For 14 crystals of three elements, the table gives the mean nearest-neighbour distance, minimum direct gap and density as calculated with PW91 using Quantum ESPRESSO. No calculation is needed for the mean atomic mass, which the formula fixes.

```
crystal                    mean nearest-neighbour distance (Å)  minimum direct gap (eV)  mean atomic mass (u)  density (g/cm³)
Si6GeSn (P-42m)                                          2.423                      0.2                  45.0             3.32
ScAlN2 (R-3m)                                            2.127                      2.6                  25.0             4.16
NaNbO3 (cubic perovskite)                                2.152                      2.4                  32.8             4.33
GaInP2 (P3m1)                                            2.437                      0.5                  61.6             4.34
SrTiO3 (cubic perovskite)                                2.130                      2.2                  36.7             5.00
VCu3Se4 (P-43m)                                          2.383                      1.2                  69.7             5.22
InAlN2 (P3m1)                                            1.966                      0.9                  42.5             5.34
NbCu3Se4 (P-43m)                                         2.462                      1.8                  74.9             5.38
Cd2TeSe (P-4m2)                                          2.745                      0.3                 107.8             5.44
ZrGeO4 (Cmmm)                                            1.963                      1.3                  38.0             5.51
CsLuS2 (P6_3/mmc)                                        2.905                      2.9                  93.0             5.55
BaLiBi (P-6m2)                                           3.136                      0.4                 117.8             5.77
BaSnO3 (cubic perovskite)                                2.261                      0.9                  60.8             6.93
GaInN2 (R-3m)                                            2.214                      0.5                  53.1             7.79
```

The largest mean nearest-neighbour distance is found for BaLiBi and the smallest for ZrGeO4, with 3.136 Å and 1.963 Å. In most cases, a crystal with a larger mean nearest-neighbour distance also has a higher mean atomic mass. One exception is NaNbO3. It has a larger mean nearest-neighbour distance than InAlN2, 2.152 Å against 1.966 Å, but a lower mean atomic mass, 32.8 u against 42.5 u.

Volumes from PW91 are usually slightly larger than measured ones, which makes the densities slightly too low.